Calculated effective electron mass and Poisson's ratio of crystals that contain zinc

This table holds the effective electron mass and Poisson's ratio of 11 crystals that contain zinc. All values were computed in VASP 6.6.1 at the PBE+D3(BJ) level.

| crystal | electron mass (mₑ) | Poisson's ratio |
|---|---|---|
| ZnO (zinc blende) | 0.1 | 0.372 |
| Zn2PI (R3m) | 0.2 | 0.340 |
| MgZnAsI (P3m1) | 0.1 | 0.323 |
| ZnCl2 (R-3m) | 0.4 | 0.295 |
| CaZnCl4 (P2/m) | 0.5 | 0.287 |
| ZnSiN2 (R3m) | 0.2 | 0.281 |
| ZnSiN2 (P3m1) | 0.2 | 0.278 |
| MgZnCl4 (C2/m) | 0.5 | 0.276 |
| ZnGeBr6 (R3) | 0.6 | 0.274 |
| Mg2ZnCl6 (C2/m) | 0.5 | 0.271 |
| MgZnI4 (P2/m) | 0.6 | 0.270 |

The effective electron mass and the Poisson's ratio tend to run against each other. A larger effective electron mass usually comes with a lower Poisson's ratio. ZnCl2 and ZnSiN2 (R3m) go the other way. Although the effective electron mass of ZnCl2 is larger (0.4 mₑ versus 0.2 mₑ), its Poisson's ratio of 0.295 is higher than the 0.281 found for ZnSiN2 (R3m). The highest Poisson's ratio in the set belongs to ZnO at 0.372, the lowest to MgZnI4 at 0.270.